For 10 films with (110) faces, the minimum direct gap and ionisation energy were calculated with PBE using GPAW 26.7.0 with local orbitals, and the results are collected in the following table. Before these calculations, all structures were relaxed with PBEsol.

```
crystal         crystal structure                    film  minimum direct gap (eV)  ionisation energy (eV)
TiO2(110)                I4_1/amd                  10.7 Å                     2.33                   6.859
TiS2(110)                   I-42d                   7.6 Å                     1.14                   6.558
Ta2O5(110)                   Cmmm                  11.1 Å                     2.64                   6.524
NaBr(110)               rock salt                  12.5 Å                     3.61                   5.979
ZnSe(110)             zinc blende                   6.0 Å                     2.07                   5.638
CuInS2(110)                 I-42d                   7.8 Å                     0.76                   4.928
CdSnAs2(110)                I-42d                   8.6 Å                     0.83                   4.841
GaCuSe2(110)                I-42d                  17.7 Å                     0.74                   4.784
InCuSe2(110)                I-42d                  10.2 Å                     0.60                   4.777
ScAlIn2N4(110)                  –  9 Å, Al at the surface                     0.83                   4.313
```

The ionisation energy spans from 4.313 eV for ScAlIn2N4(110) up to 6.859 eV for TiO2(110). On the whole, a larger minimum direct gap goes with a higher ionisation energy in this table.

Compared with TiO2(110), NaBr(110) has the larger minimum direct gap (3.61 eV against 2.33 eV). Even so, its ionisation energy is lower: 5.979 eV against 6.859 eV. Further, the ionisation energy of ScAlIn2N4(110) (4.313 eV) is lower than that of GaCuSe2(110) (4.784 eV), even though ScAlIn2N4(110) has the larger minimum direct gap of the two, with 0.83 eV against 0.74 eV. The 3 crystals that contain indium have a mean ionisation energy of 4.673 eV, the others one of 5.883 eV.